## Crystals that contain zinc: calculated minimum direct gaps

The values in the table were obtained from rSCAN calculations in Quantum ESPRESSO 7.5 and cover the minimum direct gaps of 10 crystals that contain zinc. Structural relaxation had been carried out earlier with PBE, and the relaxed structures were used as given. No calculation was needed for the mean atomic mass, which followed from the formula.

```
crystal,structure,minimum direct gap (eV),mean atomic mass (u)
Zn2CdS3,P3m1,1.8,56.56
ZnCdO2,P3m1,0.4,52.45
Zn2CdO3,P3m1,0.4,48.53
ZnO,rock salt,2.5,40.69
MgZn5O6,P-3m1,1.8,37.27
MgZn3O4,P3m1,1.6,35.56
MgZn2O3,Imm2,1.9,33.84
MgZnO2,P3m1,2.2,30.42
MgZnO2,R-3m,3.4,30.42
MgZnO2,P4/mmm,3.3,30.42
```

Averaged over the 3 crystals that contain cadmium, the minimum direct gap was 0.9 eV. For the other crystals, the mean was 2.4 eV. A higher mean atomic mass tended to go with a smaller minimum direct gap in this set. The tendency did not hold for Zn2CdS3 and Zn2CdO3. Although the mean atomic mass of Zn2CdS3 was higher (56.56 u, compared with 48.53 u), its minimum direct gap came out larger (1.8 eV, compared with 0.4 eV).